## Calculated distance to the site's neighbours, substitution energy, change in volume per atom and density of states near the Fermi level for chlorine-doped crystals

The table lists 6 chlorine-doped crystals together with their distance to the site's neighbours, substitution energy, change in volume per atom and density of states near the Fermi level. All values were calculated with PBEsol in the unnamed plane-wave code.

```
crystal  crystal structure                      defect  mean distance to neighbours (Å)  substitution energy (eV)  change in volume (%)  DOS within 0.4 eV of the Fermi level (states/eV per atom)
Pd3Se4            I4_1/amd  Cl-doped, cell of 28 atoms                           2.5671                      0.11                 −0.01                                                        0.5
In2FeS4             spinel  Cl-doped, cell of 28 atoms                           2.3294                     −0.44                  0.69                                                        0.4
Bi2Se                P-3m1  Cl-doped, cell of 36 atoms                           3.2110                     −1.02                  1.08                                                        0.5
CsOs2O6              Fd-3m  Cl-doped, cell of 36 atoms                           2.4200                      1.08                  2.27                                                        0.5
WN                 WC type  Cl-doped, cell of 36 atoms                           2.3531                      5.21                  2.52                                                        0.5
K2TiWO6               Amm2  Cl-doped, cell of 30 atoms                           2.5295                      1.91                  5.05                                                        0.0
```

The highest substitution energy in this set belongs to Cl-doped WN, and the lowest substitution energy belongs to Cl-doped Bi2Se. Their values are 5.21 eV and −1.02 eV. For most crystals here, the change in volume per atom and the substitution energy change in the same direction. A larger change in volume per atom usually comes with a higher substitution energy. Not every pair fits. Compare Cl-doped Bi2Se (change in volume per atom 1.08 %, substitution energy −1.02 eV) with Cl-doped Pd3Se4 (change in volume per atom −0.01 %, substitution energy 0.11 eV). The change in volume per atom is larger for Cl-doped Bi2Se, and yet the substitution energy is lower.

Two points apply to the defects. They are neutral, and their energies are for exchange of atoms with the pure elements.